Gap between filled and empty levels, substitution energy, distance to the site's neighbours and change in volume per atom of calcium-doped crystals

Here are 9 calcium-doped crystals, each with its gap between filled and empty levels, substitution energy, distance to the site's neighbours and change in volume per atom. The numbers come from calculations with PBEsol, run in the unnamed plane-wave code.

| crystal | crystal structure | defect | gap between filled and empty levels (eV) | substitution energy (eV) | mean distance to neighbours (Å) | change in volume (%) |
|---|---|---|---|---|---|---|
| SrCl2 | fluorite | Ca-doped, cell of 48 atoms | 5.2 | 0.467 | 2.914 | -0.712 |
| MgO2 | Pa-3 | Ca-doped, cell of 48 atoms | 3.9 | -0.323 | 2.274 | 2.138 |
| MgSe | wurtzite | Ca-doped, cell of 36 atoms | 2.5 | -0.889 | 2.776 | 1.524 |
| BaTiO3 | R3m | Ca-doped, cell of 45 atoms | 2.3 | 0.316 | 2.781 | -1.079 |
| CdS | zinc blende | Ca-doped, cell of 32 atoms | 1.2 | -2.399 | 2.667 | 1.275 |
| Ga2O3 | C2/m | Ca-doped, cell of 30 atoms | 0.0 | 0.891 | 2.128 | 4.023 |
| Y3Al2GaIn2N8 | Cm | Ca-doped, cell of 32 atoms | 0.0 | 2.225 | 2.368 | -0.259 |
| LaAlO3 | R-3c | Ca-doped, cell of 40 atoms | 0.0 | 3.494 | 2.685 | -0.581 |
| KMgP | Cmme | Ca-doped, −4.5% biaxial strain in the (110) plane, cell of 24 atoms | 0.0 | 0.564 | 3.420 | -0.607 |

Look down the table, and a pattern appears. A larger gap between filled and empty levels generally goes with a lower substitution energy. Compare Ca-doped SrCl2 with Ca-doped CdS. The gap between filled and empty levels is 5.2 eV for Ca-doped SrCl2 and 1.2 eV for Ca-doped CdS. The substitution energy is 0.467 eV for Ca-doped SrCl2 and -2.399 eV for Ca-doped CdS. So Ca-doped SrCl2 has the larger gap between filled and empty levels but the higher substitution energy.

No defect here is charged. Atoms added or removed are exchanged with the pure elements.